For 10 crystals of space group P-3m1 I computed the phonon-limited resistivity at 300 K and c-axis Drude plasma energy with PBEsol in the unnamed plane-wave code, and the results are collected in the table below.

```
crystal   resistivity from phonons at 300 K (μΩ cm)  c-axis Drude plasma energy (eV)
CaGe2Sn2                                         33                            2.992
TiNbC2                                           45                            4.079
Al2CuRu3                                         27                            4.152
HfNb2C3                                          22                            5.108
RhRu                                              9                            6.491
PtRh                                             14                            6.569
AgAu3                                             3                            7.625
In2CuAu                                           8                            7.663
NbW2                                              4                            7.732
CdAg2Au                                           4                            7.949
```

The c-axis Drude plasma energy and the phonon-limited resistivity at 300 K broadly run against each other here: where the first is higher, the second is usually lower. One pair that goes against the trend is NbW2 and AgAu3. The c-axis Drude plasma energy is 7.732 eV for NbW2 and 7.625 eV for AgAu3, while the phonon-limited resistivity at 300 K is 4 μΩ cm and 3 μΩ cm, so the phonon-limited resistivity at 300 K of NbW2 is higher despite its higher c-axis Drude plasma energy. For TiNbC2 and Al2CuRu3 the c-axis Drude plasma energy is practically the same (4.079 eV and 4.152 eV), whereas the phonon-limited resistivity at 300 K comes out at 45 μΩ cm and 27 μΩ cm respectively. TiNbC2 has the highest phonon-limited resistivity at 300 K in the table at 45 μΩ cm, while AgAu3 has the lowest at 3 μΩ cm. Splitting the table, the 3 crystals that contain gold come to a mean phonon-limited resistivity at 300 K of 5 μΩ cm, and the others to 22 μΩ cm.